### Calculated density of states near the Fermi level and formation energy of crystals that contain niobium

Below are 11 crystals that contain niobium with their density of states near the Fermi level and formation energy, calculated with PBE using GPAW. The mean atomic mass is set by the formula alone, not by the calculations.

\begin{tabular}{lrrrr}
\hline
crystal & structure & DOS within 0.2 eV of the Fermi level (states/eV per atom) & formation energy (eV/atom) & mean atomic mass (u) \\
\hline
HfNb & CsCl type & 1.984 & 0.140 & 135.70 \\
NbW2C3 & Immm & 0.453 & -0.086 & 82.77 \\
Ta2NbSi4Ge2 & C2 & 0.365 & -0.407 & 79.16 \\
TaNbS5 & Pm & 0.576 & -0.633 & 62.02 \\
HfNbCo4Si4 & Cmmm & 0.495 & -0.641 & 61.95 \\
LuNbSi2 & Pmc2\_1 & 0.266 & -0.646 & 81.01 \\
HfNbSi2 & Pmc2\_1 & 0.472 & -0.679 & 81.89 \\
K2TaNbS6 & P4/mmm & 0.342 & -0.995 & 54.44 \\
NbVN2 & P6\_3/mmc & 0.304 & -1.014 & 42.97 \\
TaNb3N4 & Pmm2 & 0.203 & -1.127 & 64.46 \\
SrNbO3 & Imma & 0.272 & -2.847 & 45.70 \\
\hline
\end{tabular}

The density of states near the Fermi level is highest for HfNb (1.984 states/eV per atom) and lowest for TaNb3N4 (0.203 states/eV per atom). There is a clear tendency here. Where the density of states near the Fermi level is higher, the formation energy is usually higher too. TaNbS5 and NbW2C3 run the other way. The density of states near the Fermi level of TaNbS5, at 0.576 states/eV per atom, is higher than the 0.453 states/eV per atom of NbW2C3, yet the formation energy of TaNbS5 is lower, at -0.633 eV/atom against -0.086 eV/atom. The 3 crystals that contain hafnium have a mean density of states near the Fermi level of 0.984 states/eV per atom, the rest one of 0.348 states/eV per atom.